Calculations with SevenNet-l3i5 in SevenNet were performed for 11 crystals that contain nickel, and the resulting maximum zone-centre phonon frequency without LO shift and Young's modulus are collected in the table below.

| crystal | max. phonon at Γ, no LO shift (cm⁻¹) | Young's modulus (GPa) |
|---|---|---|
| V6NiSi (Pm-3) | 324.1 | 151.94 |
| Ni4Si3Ge (P2_1) | 373.2 | 78.36 |
| TiAl4CoNi2 (Pmmm) | 405.4 | 126.45 |
| CaZrNi2Sb2 (R3m) | 221.6 | 90.57 |
| Ni2SiGe (Pmn2_1) | 349.8 | 125.11 |
| CoNi2SO6 (R3) | 818.5 | 116.59 |
| CoNiRu2Si8 (R3m) | 416.2 | 69.32 |
| Sr2NiCuAs2 (P-6m2) | 186.7 | 75.96 |
| NiSi2 (fluorite) | 274.4 | 49.65 |
| Ti7NiSi8 (Pm) | 446.4 | 182.21 |
| Fe4Ni3 (Immm) | 240.7 | 130.22 |

The maximum zone-centre phonon frequency without LO shift ranges from 186.7 cm⁻¹ for Sr2NiCuAs2 to 818.5 cm⁻¹ for CoNi2SO6. No consistent connection is found between the Young's modulus and the maximum zone-centre phonon frequency without LO shift of the crystals listed. For the 3 crystals that contain cobalt, the mean maximum zone-centre phonon frequency without LO shift is 546.7 cm⁻¹. For the remaining crystals it is 302.1 cm⁻¹.